## Table of formation energy and elastic constant C44 for crystals of four elements

Listed below are 7 crystals of four elements with their formation energy and elastic constant C44, all calculated with LDA using CP2K.

```
crystal	structure	formation energy (eV/atom)	C44 (GPa)
InBAsP	P3m1	0.15	41.22
Al4Bi2SbAs	P-42m	-0.14	39.52
GeBi2Te3S	R3m	-0.19	37.00
Al2InSbAs2	P3m1	-0.26	27.70
BiAsTe2S	R3m	-0.18	25.23
Mo2TeSe2S	R3m	-0.62	18.80
Rb2Ca2SbAs	P4mm	-0.87	7.04
```

A higher formation energy mostly goes with a higher elastic constant C44 in this table. Compared with GeBi2Te3S, BiAsTe2S goes against the tendency. Its formation energy is higher (-0.18 eV/atom against -0.19 eV/atom), but its elastic constant C44 is lower (25.23 GPa against 37.00 GPa). Of all entries, InBAsP has the highest elastic constant C44 (41.22 GPa) and Rb2Ca2SbAs the lowest elastic constant C44 (7.04 GPa).

The calculations say nothing about whether each crystal can actually be made. Several of them are hypothetical.